The values in the table were obtained from rev-vdW-DF2 calculations in VASP 6.6.1 and cover the effective hole mass and electron affinity of 8 sheets that contain antimony.

| crystal | form | hole mass (mₑ) | electron affinity (eV) |
|---|---|---|---|
| BiSb5Te9 | 2 layers | 0.210 | 4.623 |
| SnSb2Te4 | 2 layers | 1.509 | 4.521 |
| In2SbCl | single layer | 2.202 | 3.884 |
| BiSb3Te6 | single layer | 0.505 | 4.510 |
| Ge3Sb2O9 | 2 layers | 1.819 | 2.561 |
| Sn2SbS2I3 | single layer | 2.191 | 4.514 |
| Sb2Se3 | 2 layers | 0.727 | 4.481 |
| Bi2Sb2Te5S | 2 layers | 0.263 | 4.738 |

In this set, the electron affinity was largest for Bi2Sb2Te5S, with 4.738 eV, and smallest for Ge3Sb2O9, with 2.561 eV. Crystals with a larger electron affinity mostly had a smaller effective hole mass. Against this tendency, SnSb2Te4 had a larger electron affinity than BiSb3Te6 (4.521 eV against 4.510 eV) but an effective hole mass that was larger (1.509 mₑ against 0.505 mₑ).